Calculations with PBEsol, performed in VASP 6.6.1, provide the distance to the site's neighbours and change in volume per atom of the 7 point defects in crystals that contain tin shown below.

```
crystal,crystal structure,defect,mean distance to neighbours (Å),change in volume (%)
Ta6GeSn,Pm-3,"As-doped, cell of 32 atoms",2.89,-0.132
Cu3Au3Sn2,Amm2,8.33% Ag,2.89,-0.219
Si4Ge3Sn5,P3m1,"Al-doped, cell of 36 atoms",2.57,0.323
Si4GeSn,P3m1,12.5% P,2.50,-1.089
Sn2SeS3,Imm2,12.5% Al,2.47,-2.799
Si3Ge5Sn2,R3m,25% Ga,2.44,-2.715
Si5Sn,Imm2,"C-doped, cell of 30 atoms",2.00,-6.113
```

At 0.323 %, Al-doped Si4Ge3Sn5 has the largest change in volume per atom in the table, and C-doped Si5Sn, at -6.113 %, has the smallest. Crystals with a larger distance to the site's neighbours generally have a larger change in volume per atom as well. Against this tendency, the change in volume per atom of Cu3Au3Sn2 with 8.33% Ag is smaller than that of Al-doped Si4Ge3Sn5, -0.219 % as opposed to 0.323 %, even though Cu3Au3Sn2 with 8.33% Ag has the larger distance to the site's neighbours of the two (2.89 Å as opposed to 2.57 Å).